### Table of substitution energy and density of states near the Fermi level for nickel-doped crystals

I ran PBEsol calculations in VASP for 10 nickel-doped crystals, and the table collects their substitution energy and density of states near the Fermi level.

```
crystal   crystal structure                      defect  substitution energy (eV)  DOS within 0.4 eV of the Fermi level (states/eV per atom)
Ca5Si3               I4/mcm  Ni-doped, cell of 32 atoms                      1.89                                                      0.482
Al3Ir            Cu3Au type  Ni-doped, cell of 32 atoms                      1.01                                                      0.296
TaIrSi                 Pnma  Ni-doped, cell of 24 atoms                      0.47                                                      0.348
Co9S8                 Fm-3m  Ni-doped, cell of 34 atoms                      0.46                                                      0.435
VRh                  P4/mmm  Ni-doped, cell of 32 atoms                      0.36                                                      1.067
Fe7Co                 Im-3m  Ni-doped, cell of 32 atoms                      0.28                                                      0.878
YIr2            cubic Laves  Ni-doped, cell of 24 atoms                      0.23                                                      0.708
Cu3AsS4              Pmn2_1  Ni-doped, cell of 32 atoms                      0.09                                                      0.311
Al5FeCu4             P4/mmm  Ni-doped, cell of 40 atoms                     −0.31                                                      0.314
Al3CoCu                P3m1  Ni-doped, cell of 30 atoms                     −0.74                                                      0.345
```

Density of states near the Fermi level ranges from 0.296 states/eV per atom for Ni-doped Al3Ir up to 1.067 states/eV per atom for Ni-doped VRh. Between substitution energy and density of states near the Fermi level there is no clear pattern in this table. Averaged over the 3 crystals that contain aluminium, the density of states near the Fermi level is 0.318 states/eV per atom, against 0.604 states/eV per atom for the rest.

All defects here are neutral. Their energies refer to exchanging atoms with the pure elements.